# Point defects in crystals that contain tin: gap between filled and empty levels and maximum shift of a host atom

The table lists the gap between filled and empty levels and maximum shift of a host atom of 6 point defects in crystals that contain tin, calculated with PBE+D3 in SIESTA.

```
crystal   crystal structure                                               defect  gap between filled and empty levels (eV)  max. shift of a host atom (Å)
Sn3N4                P6_3/m                     N interstitial, cell of 29 atoms                                      0.00                           2.73
GeSnSe3S               P3m1                         Sn vacancy, cell of 23 atoms                                      0.09                           1.06
BaSnF4                    –                  Ba vacancy, sheet, cell of 23 atoms                                      0.00                           0.91
Sn3SeS5                P3m1            S vacancy (site 5 of 5), cell of 35 atoms                                      0.44                           0.71
GeSnO4                I-4m2  O vacancy (next to 1 Ge and 2 Sn), cell of 29 atoms                                      1.12                           0.46
GeSn3O8                Immm    Ge-on-Sn antisite (site 2 of 2), cell of 24 atoms                                      0.11                           0.11
```

The table shows a tendency for the gap between filled and empty levels and the maximum shift of a host atom to vary in opposite directions. Although the Sn vacancy in GeSnSe3S has a larger gap between filled and empty levels than the Ba vacancy in BaSnF4 (0.09 eV and 0.00 eV), its maximum shift of a host atom of 1.06 Å is larger than the 0.91 Å of the Ba vacancy in BaSnF4.